### Point defects in crystals that contain selenium: distance to the site's neighbours and change in volume per atom

The values of distance to the site's neighbours and change in volume per atom in the table come from PBE+D4 calculations in CP2K 2026.2 on 9 point defects in crystals that contain selenium.

```
crystal    crystal structure                                                                defect  mean distance to neighbours (Å)  change in volume (%)
Bi3TeSe2               P-3m1                                                               8.33% P                           2.7634                  −1.2
Cd4TeSe2S               Pmm2                                                               12.5% P                           2.5005                  −0.9
HgCdSe2                 P3m1                                             S-doped, cell of 36 atoms                           2.5711                  −0.7
Cd5Te4Se                 R3m                                                              8.33% Sb                           2.7675                  −0.1
Se                    P3_121    Bi-doped, +3% biaxial strain in the (0001) plane, cell of 27 atoms                           2.7676                   0.2
Bi4Se3                  R-3m  Te-doped, +0.8% biaxial strain in the (0001) plane, cell of 28 atoms                           3.1769                   0.8
Zn2TeSe                   Pm                                            Br-doped, cell of 24 atoms                           2.7065                   1.0
Sr4Se3S                 R-3m                                             I-doped, cell of 32 atoms                           3.2693                   1.4
Te4Se5                    P1                                                                 25% I                           3.1297                   3.5
```

The change in volume per atom ranges from −1.2 % for Bi3TeSe2 with 8.33% P to 3.5 % for Te4Se5 with 25% I. Crystals with a larger distance to the site's neighbours mostly have a larger change in volume per atom as well. An exception is Bi3TeSe2 with 8.33% P, whose distance to the site's neighbours of 2.7634 Å is larger than that of S-doped HgCdSe2 (2.5711 Å), while its change in volume per atom, −1.2 %, is smaller than that of S-doped HgCdSe2, −0.7 %.